Crystals that contain aluminium: minimum direct gaps

We ran WC calculations in FLEUR MaX-R8.1 for 8 crystals that contain aluminium. The table shows the resulting minimum direct gaps. Structure relaxation was done separately, with PBEsol. Mean atomic masses were not calculated. They were taken from the formulas.

| crystal | structure | mean atomic mass (u) | minimum direct gap (eV) |
|---|---|---|---|
| Al2GaP2N | Imm2 | 33 | 0.773 |
| YScAlN3 | P3m1 | 34 | 1.417 |
| Mg2AlAgSe4 | I-42m | 62 | 1.708 |
| AlAs | zinc blende | 51 | 1.853 |
| AlAgO2 | R-3m | 42 | 1.978 |
| Al6AsP5 | P3m1 | 33 | 2.122 |
| GaAlN2 | R-3m | 31 | 2.471 |
| CsAlO2 | Fd-3m | 48 | 4.393 |

The largest minimum direct gap in the table belongs to CsAlO2, at 4.393 eV. The smallest belongs to Al2GaP2N, at 0.773 eV. Knowing the minimum direct gap tells little about the mean atomic mass here.

Calculations like these do not show which crystals can be made. A few of the crystals listed exist only on paper.